What follows is a table of 8 films that contain tantalum together with their density of states near the Fermi level and work function, each value calculated with PBEsol in VASP 6.6.1.

| crystal | crystal structure | film | DOS within 0.2 eV of the Fermi level (states/eV per atom) | work function (eV) |
|---|---|---|---|---|
| Zr2Hf4Ta9(001) | – | 9 Å, Zr at the surface | 1.2 | 3.3 |
| Ta3VW(100) | – | 7 Å, V at the surface | 1.2 | 4.1 |
| Ti2TaAl3(110) | Pmmm | 9.2 Å | 1.0 | 4.5 |
| ZrHf3Ta2Si4(100) | – | 14 Å, Zr at the surface | 0.7 | 3.8 |
| TaNb2N3(11-20) | – | 9 Å, Ta at the surface | 0.6 | 4.5 |
| TaW2Si2Ge(001) | – | 12 Å, Ta at the surface | 0.5 | 3.7 |
| TaC(110) | – | 8 Å, Ta at the surface | 0.4 | 4.1 |
| HfTa2C3(001) | Cmcm | 9.0 Å | 0.2 | 3.5 |

The density of states near the Fermi level gives little indication of the work function here, since the two do not follow each other in any clear way.